# Data brief on crystals of space group I-4 that contain oxygen: mean nearest-neighbour distance and formation energy

For 15 crystals of space group I-4 that contain oxygen, I give the mean nearest-neighbour distance and formation energy below. These are calculated values, obtained with SevenNet-l3i5 as implemented in SevenNet 0.13.0. I took the mean atomic mass from the formula, not from the calculations.

| crystal | mean nearest-neighbour distance (Å) | formation energy (eV/atom) | mean atomic mass (u) |
|---|---|---|---|
| AlPO4 | 1.573 | -2.67 | 20.33 |
| ScPO4 | 1.612 | -2.83 | 23.32 |
| SiGeO4 | 1.655 | -2.20 | 27.45 |
| YNbSi2O8 | 1.752 | -2.80 | 30.50 |
| NaCuRe2O8 | 1.826 | -1.47 | 48.91 |
| ZrHfTiGeO8 | 1.882 | -2.89 | 43.18 |
| Mg4ScNbO8 | 1.921 | -2.69 | 25.93 |
| LaScTaNbO8 | 1.975 | -3.06 | 48.81 |
| ZrHf2TiO8 | 1.982 | -3.33 | 52.01 |
| LaScAlInO6 | 2.017 | -2.78 | 42.17 |
| Zr2HfSnO8 | 2.042 | -2.91 | 50.64 |
| SrHfTiPbO6 | 2.131 | -2.84 | 61.72 |
| LiScZrHfO6 | 2.145 | -3.02 | 41.76 |
| BaSrHfTiO6 | 2.167 | -3.23 | 54.73 |
| BaSrSnPbO6 | 2.228 | -1.93 | 64.69 |

I see a tendency for a larger mean nearest-neighbour distance to go with a higher mean atomic mass. It is not without exceptions. LiScZrHfO6 and NaCuRe2O8 do not fit the tendency. With 2.145 Å against 1.826 Å, LiScZrHfO6 has the larger mean nearest-neighbour distance, while its mean atomic mass of 41.76 u is lower than the 48.91 u of NaCuRe2O8.